Mean nearest-neighbour distance, formation energy, density of states near the Fermi level and density of crystals of space group Cmmm

Here we turn to 9 crystals of space group Cmmm. Their mean nearest-neighbour distance, formation energy, density of states near the Fermi level and density, as calculated with PBE in VASP, are listed in the table that follows.

| crystal | mean nearest-neighbour distance (Å) | formation energy (eV/atom) | DOS within 0.2 eV of the Fermi level (states/eV per atom) | density (g/cm³) |
|---|---|---|---|---|
| MoGeO4 | 1.9361 | -1.692 | 0.4 | 6.1 |
| Zr3NbN4 | 2.2712 | -1.574 | 0.4 | 7.4 |
| V4CN3 | 2.0380 | -0.878 | 0.8 | 6.1 |
| GeSnTe2O2 | 2.3848 | -0.595 | 0.3 | 6.1 |
| VBrN | 2.1244 | -0.375 | 0.4 | 5.2 |
| CoNiPt2 | 2.6516 | -0.090 | 1.3 | 15.7 |
| AlCu2Ag | 2.6522 | -0.071 | 0.3 | 7.7 |
| MnNiH4 | 1.6767 | 0.079 | 0.2 | 4.7 |
| AlCu2B2 | 2.0208 | 0.185 | 0.3 | 5.4 |

In the table, CoNiPt2 has the highest density and MnNiH4 the lowest, with values of 15.7 g/cm³ and 4.7 g/cm³ respectively. We can see a general tendency here: where the density is higher, the mean nearest-neighbour distance is mostly larger as well. MoGeO4 is one case that doesn't fit. Its density of 6.1 g/cm³ is higher than the 5.2 g/cm³ of VBrN. Its mean nearest-neighbour distance of 1.9361 Å is smaller than the 2.1244 Å of VBrN.